### Poisson's ratio, Grüneisen parameter and bulk modulus of crystals that contain gold: calculated values

The Poisson's ratio, Grüneisen parameter and bulk modulus of 12 crystals that contain gold were obtained from PET-OMAD-S calculations performed with UPET and are collected in the table. The mean atomic mass is not a result of the calculations but follows directly from the chemical formula.

```
crystal	Poisson's ratio	Grüneisen parameter at 300 K	mean atomic mass (u)	bulk modulus (GPa)
Au3Pt (Cu3Au type)	0.4295	2.94	196.50	187.4
HfInAu2 (Heusler)	0.4097	2.59	171.81	137.6
InAu2 (I4/mmm)	0.4546	3.14	169.59	104.5
ZrInAu2 (Heusler)	0.4088	2.57	150.00	128.7
CsAu3Se2 (P-3m1)	0.2790	0.44	146.96	10.5
Ag3Au (Cu3Au type)	0.3478	2.35	130.15	122.8
TiAu (P4/nmm)	0.3004	1.93	122.42	149.6
MgScAu2 (Heusler)	0.3311	2.16	115.80	101.1
Mg4AgAu3 (Im-3m)	0.3286	2.29	99.50	81.0
Mg2AuRh (P4/mmm)	0.3543	2.04	87.12	108.4
Li2AuSn (F-43m)	0.3301	1.76	82.39	63.1
Li3Au (Fm-3m)	0.3520	1.57	54.45	36.9
```

The extremes of the Grüneisen parameter are given by InAu2 with 3.14 at the upper end and by CsAu3Se2 with 0.44 at the lower end. Where the Poisson's ratio is higher, the Grüneisen parameter is mostly larger too.

A departure from this tendency is seen for Li3Au and Mg4AgAu3. Although the Poisson's ratio of Li3Au (0.3520) is higher than that of Mg4AgAu3 (0.3286), its Grüneisen parameter is smaller, at 1.57 against 2.29. The 3 crystals that contain indium have a mean Grüneisen parameter of 2.77, while the mean for the others is 1.94.